# Calculated lattice parameter b, net spin moment per atom and mean nearest-neighbour distance of crystals of space group Pmmm that contain nickel

We calculated the lattice parameter b, net spin moment per atom and mean nearest-neighbour distance of 8 crystals of space group Pmmm that contain nickel with vdW-DF-cx, using VASP 6.6.1, and collect the results here.

| crystal | b (Å) | net moment per atom (μB) | mean nearest-neighbour distance (Å) |
|---|---|---|---|
| MnFeCoNi | 3.46 | 1.026 | 2.4472 |
| FeCoNiPd | 3.59 | 1.372 | 2.5302 |
| Mn2Fe4CoNi | 3.96 | 2.017 | 2.4251 |
| MnNiPtRu | 3.74 | 0.686 | 2.5838 |
| CoNiPtRu | 3.70 | 0.577 | 2.5634 |
| FeCoNiPt | 3.62 | 1.378 | 2.5487 |
| NiPtRhRu | 3.74 | 0.128 | 2.6430 |
| MnFe2Ni | 3.93 | 2.009 | 2.4326 |

Of all the crystals listed, NiPtRhRu has the largest mean nearest-neighbour distance (2.6430 Å) and Mn2Fe4CoNi the smallest (2.4251 Å). The mean nearest-neighbour distance and the net spin moment per atom tend to move in opposite directions, so a larger mean nearest-neighbour distance usually comes with a smaller net spin moment per atom. The trend does not hold for FeCoNiPt and MnFeCoNi. With 2.5487 Å against 2.4472 Å, FeCoNiPt has the larger mean nearest-neighbour distance, and still its net spin moment per atom, at 1.378 μB, is larger than that of MnFeCoNi, at 1.026 μB.